Calculated effective hole mass, electron affinity and mean nearest-neighbour distance for sheets that contain selenium

We ran r2SCAN+D3(BJ) calculations in VASP on 16 sheets that contain selenium, and what you see in the table are the resulting effective hole mass, electron affinity and mean nearest-neighbour distance.

```
crystal            form  hole mass (mₑ)  electron affinity (eV)  mean nearest-neighbour distance (Å)
ZrHfSe4        2 layers             0.2                    5.11                                 2.67
HfSeS          3 layers             0.2                    5.12                                 2.58
WSeS           4 layers             0.7                    3.58                                 2.45
GeSn2Se6   single layer             0.4                    5.46                                 2.63
Sn3Se2S4   single layer             0.4                    5.14                                 2.60
Hf2Se3S        2 layers             0.2                    5.06                                 2.61
Hf3Se5S    single layer             0.2                    4.91                                 2.61
ZrSeS          2 layers             0.2                    5.30                                 2.61
WMoSe4     single layer             0.5                    3.83                                 2.53
SnSe2      single layer             0.4                    5.21                                 2.71
GeAsSe         2 layers             1.2                    3.79                                 2.39
Sb4Se3S3       2 layers             0.9                    4.23                                 2.55
AlIn2Se3   single layer             3.0                    3.79                                 2.49
HfSe2          4 layers             0.2                    5.01                                 2.66
Bi2Te2Se       3 layers             1.2                    4.57                                 3.05
AgBiP2Se6      2 layers             1.1                    3.93                                 2.32
```

There's a tendency here. Where the mean nearest-neighbour distance is larger, the electron affinity is usually larger as well. Not every crystal fits, though. Bi2Te2Se has a mean nearest-neighbour distance of 3.05 Å against 2.60 Å for Sn3Se2S4, but its electron affinity, at 4.57 eV, is smaller than the 5.14 eV of Sn3Se2S4. Averaged over the 3 crystals that contain tin, the electron affinity is 5.27 eV, while the others come to 4.48 eV.